### Crystals of space group I-4: minimum direct gap and effective electron mass

For 11 crystals of space group I-4 we tabulate the minimum direct gap and effective electron mass. These are computed results, obtained with LDA using SIESTA. The geometries used here come from an earlier relaxation with PBEsol. Bear in mind that such calculations say nothing about whether each of these crystals can be made. Some are known only on paper.

```
crystal	minimum direct gap (eV)	electron mass (mₑ)
Zr2TiSiO8	3.376	2.16
Al2CdS4	2.874	0.26
Li2CdSiSe4	2.462	0.23
Ga2CdS4	2.247	0.21
KLi3H8N4	2.170	0.54
Li3AgH8N4	2.084	0.51
Al2CdTe4	1.723	0.18
Li3TlH8N4	1.588	1.24
In2CdS4	1.496	0.18
Ga2CdSe4	1.345	0.13
Ga2CdTe4	1.056	0.10
```

The largest minimum direct gap in the table belongs to Zr2TiSiO8, at 3.376 eV, and the smallest to Ga2CdTe4, at 1.056 eV. The effective electron mass and the minimum direct gap tend to rise together: a larger effective electron mass mostly goes with a larger minimum direct gap. Compare Li3TlH8N4 with Li2CdSiSe4. The effective electron mass is 1.24 mₑ for Li3TlH8N4 and 0.23 mₑ for Li2CdSiSe4, so Li3TlH8N4 has the larger effective electron mass, but its minimum direct gap is smaller: 1.588 eV against 2.462 eV. The mean minimum direct gap is 1.549 eV among the 3 crystals that contain gallium and 2.222 eV among those that do not. Consider Al2CdS4 2.874 eV, Ga2CdS4 2.247 eV, In2CdS4 1.496 eV. Here a single element moves down its group, and with each step the minimum direct gap becomes smaller.